The minimum direct gaps in this table were calculated for 7 crystals that contain tantalum with B3LYP. The calculations were run in VASP. Before these calculations, the structures were relaxed with PBE. The mean atomic mass is included for comparison. It follows from the formula and was not calculated.

| crystal | structure | minimum direct gap (eV) | mean atomic mass (u) |
|---|---|---|---|
| Na2TaNbO6 | P4/mmm | 3.61 | 42 |
| Na2TaNbO6 | Fm-3m | 3.54 | 42 |
| Na2TaNbO6 | P4mm | 4.13 | 42 |
| LaTaSi2O8 | I-4m2 | 4.92 | 42 |
| LaTi2TaO8 | I-4m2 | 4.35 | 45 |
| ScTaO4 | P-4m2 | 4.62 | 48 |
| LaTaGe2O8 | I-4m2 | 5.00 | 49 |

Crystals with a larger minimum direct gap mostly also have a higher mean atomic mass. LaTaSi2O8 goes against this trend. Its minimum direct gap is larger than that of LaTi2TaO8, 4.92 eV against 4.35 eV. Yet its mean atomic mass is lower, 42 u against 45 u. At 5.00 eV, the minimum direct gap of LaTaGe2O8 is the largest listed here. The smallest value, 3.54 eV, is that of Na2TaNbO6 (Fm-3m). Among the 3 crystals that contain niobium, the minimum direct gap averages 3.76 eV, while the others average 4.72 eV.